### Electron affinity and band gap for a set of films with (100) faces

I ran PBE calculations in VASP for 10 films with (100) faces. The table gives the resulting electron affinity and band gap for each of them.

```
crystal	crystal structure	film	electron affinity (eV)	band gap (eV)
InHO2(100)	Pmn2_1	13.3 Å	4.9	1.5
Zn5TeSe4(100)	I-4m2	6.2 Å	3.8	1.5
SnCO4(100)	I-4	4.8 Å	5.7	2.0
Ga4AsP2N(100)	–	8 Å, N at the surface	4.0	1.3
Tl2CdSnTe4(100)	I-42m	8.7 Å	4.3	1.1
RbCuTe(100)	P4/nmm	7.1 Å	2.1	0.9
GeO2(100)	rutile	20.1 Å	6.7	1.5
TaVO5(100)	Pmn2_1	3.8 Å	4.8	2.2
Si4GeSn(100)	Imm2	8.1 Å, H-capped	3.6	0.9
K2PdAs2(100)	Cmcm	6.6 Å	1.3	0.5
```

As a rule, where the electron affinity is larger, the band gap is larger too. Compare GeO2(100) with TaVO5(100): with electron affinity values of 6.7 eV and 4.8 eV, the electron affinity of GeO2(100) is larger. Its band gap, however, is smaller, at 1.5 eV against 2.2 eV. No crystal in the table has an electron affinity above that of GeO2(100) (6.7 eV) or below that of K2PdAs2(100) (1.3 eV). If I take only the 4 crystals that contain oxygen, the mean electron affinity is 5.5 eV. Without them it is 3.2 eV.